Density, mean nearest-neighbour distance and formation energy across crystals of four elements

For 9 crystals of four elements, I ran PBEsol calculations in VASP and collected the density, mean nearest-neighbour distance and formation energy in the table below.

| crystal | density (g/cm³) | mean nearest-neighbour distance (Å) | formation energy (eV/atom) |
|---|---|---|---|
| BaSrTi2O6 (Pmm2) | 5.62 | 2.0778 | −3.25 |
| Sr2Tl2CuO6 (Cmce) | 7.83 | 2.1035 | −1.55 |
| Ti2WCN2 (P3m1) | 9.13 | 2.1136 | −1.17 |
| Ti2SnPbO6 (P4/mmm) | 7.18 | 2.1144 | −2.36 |
| BaIrPbO4 (I4mm) | 9.85 | 2.1553 | −1.46 |
| GaAuTeSe (R3m) | 7.24 | 2.4999 | −0.17 |
| Zn5HgTe5S (Cm) | 6.05 | 2.5543 | −0.37 |
| Ti3TaZn2Si2 (Cmme) | 7.28 | 2.7112 | −0.39 |
| Mg2Pb2Te3Se (Fmm2) | 5.13 | 2.7609 | −0.50 |

Of all entries, GaAuTeSe has the highest formation energy (−0.17 eV/atom), while the formation energy of BaSrTi2O6 is lowest (−3.25 eV/atom). There is a tendency for the formation energy to be higher where the mean nearest-neighbour distance is larger. An exception to this is Mg2Pb2Te3Se compared with GaAuTeSe. Its mean nearest-neighbour distance is larger (2.7609 Å against 2.4999 Å), and still its formation energy (−0.50 eV/atom) is lower than that of GaAuTeSe (−0.17 eV/atom). BaSrTi2O6 and Sr2Tl2CuO6 have nearly the same mean nearest-neighbour distance (2.0778 Å and 2.1035 Å), but clearly different formation energies: −3.25 eV/atom and −1.55 eV/atom. Averaged over the 4 entries that contain oxygen, the formation energy is −2.15 eV/atom. The remaining crystals average −0.52 eV/atom.